Electron affinity, minimum direct gap and ionisation energy of films that contain oxygen from calculation

We report the electron affinity, minimum direct gap and ionisation energy of 11 films that contain oxygen. Each value was calculated with LDA, as implemented in CP2K. Structural relaxation had been carried out with r2SCAN before the present calculations.

| crystal | crystal structure | film | electron affinity (eV) | minimum direct gap (eV) | ionisation energy (eV) |
|---|---|---|---|---|---|
| ZrO2(110) | I4_1/amd | 7.1 Å | 3.089 | 3.15 | 6.236 |
| LaCO(010) | C2/m | 5.9 Å | 1.791 | 2.82 | 4.496 |
| MgO(10-10) | wurtzite | 11.4 Å | 2.905 | 2.80 | 5.524 |
| CdHClO(11-20) | P6_3mc | 5.5 Å | 4.796 | 2.73 | 7.521 |
| CaTiO3(001) | Pnma | 10.7 Å | 3.876 | 2.58 | 6.460 |
| ScInO3(0001) | R-3 | 4.8 Å | 3.687 | 2.11 | 5.800 |
| LaSO(110) | Cmce | 8.0 Å | 2.053 | 1.90 | 3.841 |
| TiGeO4(100) | P-42_1m | 9.1 Å | 6.218 | 1.88 | 8.099 |
| BSbO4(110) | I4_1/amd | 8.9 Å | 6.858 | 1.45 | 8.305 |
| LaCuSO(100) | P4/nmm | 3.9 Å | 3.206 | 1.29 | 4.494 |
| La2ZnNiO6(11-20) | R-3 | 8.2 Å | 5.913 | 0.44 | 6.323 |

The ionisation energy mostly increases together with the electron affinity. LaCuSO(100) departs from this trend. Its electron affinity is larger than that of MgO(10-10) (3.206 eV against 2.905 eV), yet its ionisation energy is lower (4.494 eV against 5.524 eV). The ionisation energy spans from 3.841 eV for LaSO(110) to 8.305 eV for BSbO4(110).